**Table of band gaps for crystals of space group P3m1 that contain silicon**

This page collects calculated band gaps for 7 crystals of space group P3m1 that contain silicon. The calculations were carried out in SIESTA 5.4.2 at the PBEsol level. Prior to these calculations, the structures were relaxed with LDA. The mean atomic mass column is obtained from the formula alone, not from the calculations.

```
crystal,band gap (eV),mean atomic mass (u)
NbSi7C8,0.00,24.1
TiSi7C8,0.80,21.3
SiC,1.88,20.0
CoNiRuSi6,0.00,43.0
Ni2PdPtSi2,0.00,79.2
HfSi7C8,0.87,29.4
ZrSi7C8,0.81,24.0
```

When the crystals are compared by band gap, those with the larger values are mostly found to have a lower mean atomic mass. HfSi7C8 and TiSi7C8 go against this. Although the band gap of HfSi7C8 (0.87 eV) is larger than that of TiSi7C8 (0.80 eV), a higher mean atomic mass is obtained for HfSi7C8: 29.4 u against 21.3 u. A steady rise in band gap is seen down the group: TiSi7C8 0.80 eV, ZrSi7C8 0.81 eV, HfSi7C8 0.87 eV.